**Maximum shift of a host atom and maximum atomic spin moment of point defects in crystals that contain manganese, calculated values**

We report the maximum shift of a host atom and maximum atomic spin moment of 15 point defects in crystals that contain manganese. Each value was calculated with PBEsol, as implemented in the unnamed code.

| crystal | crystal structure | defect | max. shift of a host atom (Å) | max. spin moment of an atom (μB) |
|---|---|---|---|---|
| Mg3MnO4 | C2/m | Mg-on-Mn antisite, cell of 32 atoms | 0.06 | 4.0 |
| LiMg6MnO8 | P4/mmm | O vacancy (next to 4 Mg and 2 Mn), cell of 31 atoms | 0.06 | 3.2 |
| MnSe2 | Pa-3 | Mn vacancy, cell of 23 atoms | 0.07 | 1.3 |
| MnCoSb6 | C2/m | Sb vacancy (site 1 of 4), cell of 31 atoms | 0.40 | 3.2 |
| MnPt5P | P4/mmm | P interstitial, cell of 29 atoms | 0.29 | 3.9 |
| MnSe | Immm | Se interstitial, +2% biaxial strain in the (11-20) plane, cell of 37 atoms | 1.13 | 4.0 |
| Na6MnCl8 | Fm-3m | Cl vacancy (6-fold site), cell of 29 atoms | 0.01 | 4.3 |
| MnZnNi6 | P4/mmm | Ni-on-Mn antisite, cell of 32 atoms | 0.02 | 3.0 |
| MnF2 | P4_2/mnm | F vacancy, cell of 23 atoms | 0.13 | 4.1 |
| CsMn2P2 | I4/mmm | Mn vacancy, cell of 24 atoms | 0.19 | 1.7 |
| Ti2MnCdO6 | Pc | O vacancy (site 3 of 6), cell of 39 atoms | 0.52 | 3.9 |
| MnBi2Se4 | C2/m | Se vacancy (site 3 of 4), cell of 27 atoms | 0.45 | 4.1 |
| MnZnAl4Te8 | C2 | Al vacancy (site 2 of 2), cell of 27 atoms | 0.50 | 3.8 |
| Mn2FeCuO6 | R3 | O vacancy (3-fold site), cell of 39 atoms | 0.19 | 3.3 |
| MnTe | NiAs type | Mn interstitial, cell of 37 atoms | 0.17 | 3.8 |

The maximum atomic spin moment and the maximum shift of a host atom show no clear relation in this set. Separating the 3 crystals that contain selenium from the rest gives a mean maximum shift of a host atom of 0.55 Å for this group and 0.21 Å for the remainder. The largest maximum shift of a host atom in the set belongs to the Se interstitial in MnSe, at 1.13 Å, while the Cl vacancy in Na6MnCl8 has the smallest maximum shift of a host atom, at 0.01 Å.